# Computed volume per atom, density of states near the Fermi level and density for a set of crystals that contain vanadium

We report the volume per atom, density of states near the Fermi level and density of 19 crystals that contain vanadium, calculated at the PBEsol level with ABINIT 10.8.3.

| crystal | structure | volume per atom (Å³) | DOS within 0.2 eV of the Fermi level (states/eV per atom) | density (g/cm³) |
|---|---|---|---|---|
| TaVW2 | Pmmm | 15.48 | 0.88 | 16.076 |
| Ta2VC3 | P-3m1 | 10.28 | 0.40 | 12.085 |
| V3W | Fm-3m | 13.61 | 1.35 | 10.268 |
| Ta2VSiC2 | I4mm | 13.01 | 0.41 | 9.893 |
| V3Mo5 | Im-3m | 14.36 | 0.54 | 9.140 |
| V7Pt | Im-3m | 13.08 | 0.92 | 8.758 |
| V5Mo3 | P4/mmm | 13.74 | 1.02 | 8.197 |
| TaVMoP3 | P-6 | 14.22 | 0.48 | 8.189 |
| V7Rh | Im-3m | 12.90 | 1.19 | 7.391 |
| VAs | NiAs type | 14.61 | 0.65 | 7.150 |
| VMoSi3Ge | Amm2 | 13.37 | 0.36 | 6.286 |
| VC | rock salt | 8.77 | 0.55 | 5.958 |
| VP | NiAs type | 12.87 | 0.60 | 5.284 |
| V4P2O | P-6m2 | 12.66 | 1.16 | 5.280 |
| VN | zinc blende | 10.53 | 1.05 | 5.122 |
| Ti2VSi3 | Amm2 | 13.68 | 0.66 | 4.671 |
| TiV2Si6 | C222 | 12.87 | 0.34 | 4.562 |
| VAlB | Cmcm | 10.81 | 0.62 | 4.544 |
| TiVSi4 | F222 | 13.12 | 0.33 | 4.453 |

Across the table, the density of states near the Fermi level spans from 0.33 states/eV per atom in TiVSi4 up to 1.35 states/eV per atom in V3W. For the crystals listed, knowledge of the density gives little indication of the density of states near the Fermi level. V5Mo3 and TaVMoP3 have nearly the same density (8.197 g/cm³ and 8.189 g/cm³) but clearly different values of the density of states near the Fermi level (1.02 states/eV per atom and 0.48 states/eV per atom).